### Density and volume per atom of crystals of the CdI2 type

We use the unnamed code with PBE to calculate the density and volume per atom of 11 crystals of the CdI2 type. The table shows the results. The formula of each crystal fixes its mean atomic mass, so this column is not a result of the calculations. Volumes from PBE usually come out slightly larger than measured ones, which makes the densities slightly too low.

| crystal | mean atomic mass (u) | density (g/cm³) | volume per atom (Å³) |
|---|---|---|---|
| LiBe2 | 8 | 1.47 | 9.4 |
| Si2C | 23 | 3.50 | 10.8 |
| ZnH2 | 22 | 3.21 | 11.6 |
| CrO2 | 28 | 3.60 | 12.9 |
| IrRu2 | 131 | 15.51 | 14.1 |
| RhIr2 | 162 | 18.81 | 14.3 |
| Ge2N | 53 | 5.72 | 15.4 |
| TiW2 | 139 | 14.27 | 16.1 |
| NaOs2 | 134 | 13.39 | 16.7 |
| RbSi2 | 47 | 2.84 | 27.6 |
| BaY2 | 105 | 4.51 | 38.6 |

- As a rule, the table shows a higher mean atomic mass for crystals whose density is higher.
- Compared with RbSi2, Si2C goes against the trend. It has a higher density, 3.50 g/cm³ instead of 2.84 g/cm³, and still its mean atomic mass of 23 u is lower than the 47 u of RbSi2.
- The volume per atom explains the result. It is 27.6 Å³ for RbSi2 and 10.8 Å³ for Si2C. Density is mean atomic mass divided by this volume, so the roomier structure of RbSi2 makes it the less dense crystal despite its heavier atoms.
- RhIr2 has the highest density in the table (18.81 g/cm³), and LiBe2 has the lowest density (1.47 g/cm³).